Density of states near the Fermi level and maximum shift of a host atom for a set of thorium interstitials

This table holds 6 thorium interstitials. Each row gives the density of states near the Fermi level and maximum shift of a host atom, calculated with r2SCAN in the unnamed code.

\begin{tabular}{lrrrr}
\hline
crystal & crystal structure & defect & DOS within 0.4 eV of the Fermi level (states/eV per atom) & max. shift of a host atom (Å) \\
\hline
Th3Na & Cu3Au type & Th interstitial, cell of 33 atoms & 1.316 & 3.8 \\
Th3Al2 & P4/mbm & Th interstitial, cell of 31 atoms & 0.965 & 3.3 \\
ThRh3 & Cu3Au type & Th interstitial, cell of 33 atoms & 0.911 & 0.6 \\
ThAl2 & P6/mmm & Th interstitial, cell of 37 atoms & 0.556 & 0.9 \\
ThRhSi3 & I4mm & Th interstitial, cell of 26 atoms & 0.367 & 1.6 \\
Th2SbN2 & I4/mmm & Th interstitial, −2\% biaxial strain in the (001) plane, cell of 26 atoms & 0.210 & 0.6 \\
\hline
\end{tabular}

The density of states near the Fermi level ranges from 0.210 states/eV per atom for the Th interstitial in Th2SbN2 to 1.316 states/eV per atom for the Th interstitial in Th3Na. As a rule, a larger maximum shift of a host atom comes with a higher density of states near the Fermi level. The rule is a tendency, not a law. An exception is the Th interstitial in ThRhSi3 against the Th interstitial in ThRh3: the Th interstitial in ThRhSi3 has the larger maximum shift of a host atom of the two (1.6 Å against 0.6 Å), yet its density of states near the Fermi level of 0.367 states/eV per atom is lower than that of the Th interstitial in ThRh3 (0.911 states/eV per atom).